**Calculated density and volume per atom for crystals of two elements**

For 9 crystals of two elements, the table reports the density and volume per atom, computed at the PBEsol+D3(BJ) level in VASP 6.6.1. The column of mean atomic mass is computed from composition, not from the calculations.

```
crystal     structure  mean atomic mass (u)  density (g/cm³)  volume per atom (Å³)
SiO2           I4_122                 20.03              2.3                  14.6
LiF         rock salt                 12.97              2.8                   7.7
Li2Se    antifluorite                 30.95              3.1                  16.4
ZrB            P4/mmm                 51.02              5.3                  16.0
AlNi3      Cu3Au type                 50.77              8.0                  10.6
LiPb             R-3m                107.07              8.8                  20.2
PbS         CsCl type                119.63              9.1                  21.9
BaPb3      Cu3Au type                189.73             10.5                  30.1
AlPt        CsCl type                111.03             13.3                  13.9
```

Within the table, the density is highest for AlPt, at 13.3 g/cm³, and lowest for SiO2, at 2.3 g/cm³. Crystals with a higher density tend to have a higher mean atomic mass as well, although the relation is not strict. One case that departs from this is LiF, whose density of 2.8 g/cm³ exceeds the 2.3 g/cm³ of SiO2, while its mean atomic mass of 12.97 u is lower than the 20.03 u of SiO2. Although its atoms are heavier, SiO2 is the less dense of the two, because they take up more room: 14.6 Å³ per atom against 7.7 Å³ for LiF. Of the crystals listed, 3 contain lead. Their mean density is 9.5 g/cm³, against 5.8 g/cm³ for the remainder.